Calculated effective electron mass, minimum direct gap, effective hole mass and volume per atom of crystals that contain sulfur

Below, 8 crystals that contain sulfur are compared by their effective electron mass, minimum direct gap, effective hole mass and volume per atom, each calculated with PBE+D3(BJ) as implemented in VASP.

```
crystal,structure,electron mass (mₑ),minimum direct gap (eV),hole mass (mₑ),volume per atom (Å³)
ZrSnSe3S,Cm,0.8,0.6,0.390,24.6
GaIn3S4,Cm,0.2,0.8,0.284,25.0
Mo2Se3S,P-6m2,0.7,0.9,1.099,19.1
HfSn2S6,R-3,0.5,0.9,0.547,22.5
Zr4SeS7,P3m1,0.6,1.0,0.304,22.1
Mo4Se7S,P3m1,0.6,1.0,1.073,19.4
WMoSe2S2,P-3m1,0.6,1.4,1.032,18.6
TaReMo2S8,Pmm2,0.6,1.4,0.724,17.5
```

The largest volume per atom in the table belongs to GaIn3S4 (25.0 Å³), and the smallest to TaReMo2S8 (17.5 Å³). The minimum direct gap and the volume per atom tend to run counter to each other, with a larger minimum direct gap generally accompanied by a smaller volume per atom. Still, there are departures from the trend, such as Zr4SeS7 and Mo2Se3S. Here Zr4SeS7 has the larger minimum direct gap, at 1.0 eV against 0.9 eV, while its volume per atom is larger, at 22.1 Å³ against 19.1 Å³.